### Computed lattice parameter c, Poisson's ratio and basal-plane lattice thermal conductivity at 300 K for crystals with the wurtzite structure

This table covers 10 crystals with the wurtzite structure. The lattice parameter c, Poisson's ratio and basal-plane lattice thermal conductivity at 300 K shown for each were computed with PET-MAD-S 1.6, and the runs were done in UPET 0.3.1.

| crystal | c (Å) | Poisson's ratio | basal-plane lattice thermal conductivity at 300 K (W/(m K)) |
|---|---|---|---|
| BN | 4.2091 | 0.1162 | 678 |
| SiC | 5.0530 | 0.1741 | 491 |
| AlN | 4.9832 | 0.2308 | 285 |
| SiGe | 6.4784 | 0.2461 | 141 |
| MgO | 5.0145 | 0.3297 | 84 |
| ZnS | 6.2431 | 0.3086 | 41 |
| ZnTe | 7.0946 | 0.2811 | 24 |
| MgSe | 6.8197 | 0.3385 | 22 |
| ZnSe | 6.5747 | 0.2969 | 19 |
| CdSe | 7.0743 | 0.3496 | 7 |

Of all the crystals listed, CdSe has the highest Poisson's ratio (0.3496) and BN the lowest (0.1162). In general, crystals with a higher basal-plane lattice thermal conductivity at 300 K have a lower Poisson's ratio, although the relation is only approximate.

One exception is MgO, with a basal-plane lattice thermal conductivity at 300 K of 84 W/(m K) and a Poisson's ratio of 0.3297, compared with ZnTe, with a basal-plane lattice thermal conductivity at 300 K of 24 W/(m K) and a Poisson's ratio of 0.2811. Its basal-plane lattice thermal conductivity at 300 K is higher, but its Poisson's ratio is higher. Along ZnS 0.3086, ZnSe 0.2969, ZnTe 0.2811, where one element moves down its group and the rest stays the same, the Poisson's ratio goes down at every step.